**Computed formation energy, lattice parameter a and density of crystals of space group P3m1**

The table lists the formation energy, lattice parameter a and density of 11 crystals of space group P3m1, calculated with r2SCAN+D4 in the unnamed plane-wave code.

```
crystal      formation energy (eV/atom)  a (Å)  density (g/cm³)
In6AsPN4                         −0.049  3.738              6.3
Ga2Au2Se3S                       −0.171  4.179              6.9
Ga5InSb6                         −0.185  4.349              5.6
GaIn2Sb2As                       −0.244  4.414              5.6
GaIn2As3                         −0.370  4.202              5.5
Al2GaSbAs2                       −0.392  4.114              4.4
AlIn2AsP2                        −0.447  4.103              4.4
BeCd5Te4Se2                      −0.545  4.396              5.6
Ga4TeSe2S                        −0.611  3.800              4.9
Ga3InSe2S2                       −0.721  3.739              4.6
Zn5CdSe6                         −0.806  4.029              5.4
```

Of all entries, In6AsPN4 has the highest formation energy and Zn5CdSe6 the lowest: −0.049 eV/atom and −0.806 eV/atom. Formation energy and density mostly rise together: a higher formation energy usually means a higher density. Al2GaSbAs2 and Zn5CdSe6 go against this. Al2GaSbAs2 has the higher formation energy (−0.392 eV/atom against −0.806 eV/atom), yet its density is lower: 4.4 g/cm³ against 5.4 g/cm³.